Films with (11-20) faces that contain germanium: mean nearest-neighbour distance, density of states near the Fermi level and work function

Listed here are 11 films with (11-20) faces that contain germanium together with their mean nearest-neighbour distance, density of states near the Fermi level and work function. The values come from PBEsol calculations run in the unnamed code.

| crystal | crystal structure | film | mean nearest-neighbour distance (Å) | DOS within 0.2 eV of the Fermi level (states/eV per atom) | work function (eV) |
|---|---|---|---|---|---|
| Si3Ge4C(11-20) | R3m | 9.4 Å | 2.215 | 0.252 | 4.7 |
| Si3GeSnC3(11-20) | R3m | 5.0 Å | 1.926 | 0.283 | 4.6 |
| MoGeC2(11-20) | P3m1 | 6.4 Å | 1.930 | 0.313 | 4.7 |
| Si5Ge4C(11-20) | R3m | 5.6 Å | 2.260 | 0.324 | 4.7 |
| GeSn3C2(11-20) | P3m1 | 5.7 Å | 2.083 | 0.338 | 4.3 |
| TaSi3Ge2C2(11-20) | P3m1 | 6.7 Å | 2.025 | 0.348 | 4.8 |
| Li4MgHg2Ge(11-20) | R3m | 4.6 Å | 2.706 | 0.387 | 3.5 |
| W2SiGe(11-20) | P-6m2 | 6.3 Å | 2.503 | 0.450 | 4.5 |
| Sr5Al3Ga2Ge5(11-20) | – | 11 Å, Ga at the surface | 2.767 | 0.461 | 3.8 |
| VGe2(11-20) | P6_222 | 4.0 Å | 2.465 | 0.710 | 4.5 |
| V2Ru3Ge2(11-20) | R3m | 4.1 Å | 2.363 | 0.895 | 4.5 |

The largest mean nearest-neighbour distance in the table belongs to Sr5Al3Ga2Ge5(11-20), at 2.767 Å, and the smallest to Si3GeSnC3(11-20), at 1.926 Å. On the whole, the density of states near the Fermi level and the mean nearest-neighbour distance rise together: a higher density of states near the Fermi level mostly goes with a larger mean nearest-neighbour distance. Compare V2Ru3Ge2(11-20) with Li4MgHg2Ge(11-20): the density of states near the Fermi level is 0.895 states/eV per atom for V2Ru3Ge2(11-20) and 0.387 states/eV per atom for Li4MgHg2Ge(11-20), so V2Ru3Ge2(11-20) has the higher density of states near the Fermi level. Its mean nearest-neighbour distance, however, is smaller, 2.363 Å against 2.706 Å.